Here we list 6 crystals that contain hafnium together with their effective electron mass and minimum direct gap. The values are results of GLLB-SC calculations that we run in GPAW. The crystal structures used here are relaxed beforehand with PBEsol. Unlike the other values, the mean atomic mass follows directly from the formula.

| crystal | structure | electron mass (mₑ) | minimum direct gap (eV) | mean atomic mass (u) |
|---|---|---|---|---|
| HfTiO4 | I4_1md | 1.728 | 4.68 | 48 |
| HfTiPb2O6 | R3m | 1.446 | 4.43 | 74 |
| ZrHf3O8 | I-42m | 1.125 | 7.64 | 63 |
| HfO2 | P4_2/nmc | 0.974 | 7.87 | 70 |
| Hf3SnSe8 | P-4 | 0.645 | 2.73 | 107 |
| HfPdSn | half-Heusler | 0.433 | 1.37 | 135 |

The effective electron mass ranges from 0.433 mₑ for HfPdSn to 1.728 mₑ for HfTiO4. The table shows a tendency for effective electron mass to fall where mean atomic mass rises. The tendency does not hold for HfTiPb2O6 and ZrHf3O8. With 74 u against 63 u, HfTiPb2O6 has the higher mean atomic mass, yet its effective electron mass (1.446 mₑ) is larger than that of ZrHf3O8 (1.125 mₑ).